Crystals of space group Pm that contain tellurium and their volume per atom and lattice parameter b

We tabulate the volume per atom and lattice parameter b for 10 crystals of space group Pm that contain tellurium. Every entry was calculated. The method is PBE+D3(BJ), and the program is VASP 6.6.1.

\begin{tabular}{lrr}
\hline
crystal & volume per atom (Å³) & b (Å) \\
\hline
Nb2W2TeSe7 & 20.948 & 3.378 \\
Ta2W2TeSe7 & 21.093 & 3.378 \\
WTeS & 21.343 & 3.309 \\
Ti2WMoTe3Se4S & 21.599 & 3.308 \\
NbPtTe2Se2 & 22.728 & 3.681 \\
TiPtTe2Se2 & 22.741 & 3.731 \\
Re3MoTe8 & 24.328 & 3.406 \\
WMo3Te8 & 24.346 & 3.476 \\
WMoTe4 & 24.466 & 3.484 \\
Hf4TeSe7 & 24.825 & 3.733 \\
\hline
\end{tabular}

The volume per atom mostly grows with the lattice parameter b. A few crystals may break this pattern. Compare Nb2W2TeSe7 with Ti2WMoTe3Se4S. The lattice parameter b is larger for Nb2W2TeSe7, at 3.378 Å against 3.308 Å. The volume per atom of Nb2W2TeSe7, 20.948 Å³, is nevertheless smaller than that of Ti2WMoTe3Se4S, 21.599 Å³.

The mean lattice parameter b is 3.389 Å for the 6 crystals that contain tungsten. It is 3.638 Å for the others. Hf4TeSe7 has the largest lattice parameter b in the table, at 3.733 Å. Ti2WMoTe3Se4S has the smallest, at 3.308 Å. Not all of these crystals are known to be makeable. Calculations like these cannot decide that. Some exist only on paper.